Crystals that contain lithium: Grüneisen parameter and formation energy

Here are 10 crystals that contain lithium. The Grüneisen parameter and formation energy in each row come from PBEsol calculations run in Quantum ESPRESSO.

| crystal | structure | Grüneisen parameter at 300 K | formation energy (eV/atom) |
|---|---|---|---|
| LiYSe2 | R-3m | 1.6 | -1.7223 |
| Li2InAg | F-43m | 1.5 | -0.3150 |
| Li4Al4Si3Ge | P-43m | 1.1 | -0.2369 |
| LiBr | rock salt | 1.9 | -1.6816 |
| LiPd2Sn | Heusler | 2.1 | -0.6689 |
| Li4Al4SiGe3 | P-43m | 1.2 | -0.2804 |
| Na2LiPb | F-43m | 1.4 | -0.1660 |
| LiAl | Fd-3m | 1.3 | -0.1806 |
| LiAlGe | half-Heusler | 1.2 | -0.3032 |
| LiAl2Ir | Heusler | 1.7 | -0.7110 |

Crystals with a larger Grüneisen parameter mostly have a lower formation energy. Compare LiPd2Sn and LiYSe2. The Grüneisen parameter of LiPd2Sn is larger, 2.1 against 1.6, but its formation energy is higher: -0.6689 eV/atom against -1.7223 eV/atom. The Grüneisen parameter ranges from 1.1 for Li4Al4Si3Ge up to 2.1 for LiPd2Sn.